# Calculated electron affinity, minimum direct gap and ionisation energy of films that contain selenium

Using VASP with r2SCAN, the electron affinity, minimum direct gap and ionisation energy were calculated for 7 films that contain selenium, and the table below gives the values. Prior to the calculations reported here, each structure was relaxed with PBEsol.

```
crystal           crystal structure                    film  electron affinity (eV)  minimum direct gap (eV)  ionisation energy (eV)
Pb2SeS(11-20)                  P3m1                   7.6 Å                   2.961                    2.022                     4.7
MgSe(11-20)                wurtzite                   8.4 Å                   3.144                    3.530                     6.7
Bi2Sb2Te5Se(010)                 Cm                   8.6 Å                   4.135                    0.817                     4.9
AlTlSeS(11-20)                  R3m                   7.3 Å                   4.220                    1.576                     5.7
RuSe2(001)                     Pa-3                   5.9 Å                   4.338                    0.657                     5.0
HgSe(110)                         –  9 Å, Se at the surface                   4.684                    0.803                     5.5
Cu2GeSe3(010)                    Cc                  11.8 Å                   4.724                    0.389                     5.0
```

In most cases, a crystal with a larger electron affinity has a smaller minimum direct gap. Compared with Pb2SeS(11-20), MgSe(11-20) has the larger electron affinity (3.144 eV against 2.961 eV). Even so, its minimum direct gap is larger: 3.530 eV against 2.022 eV.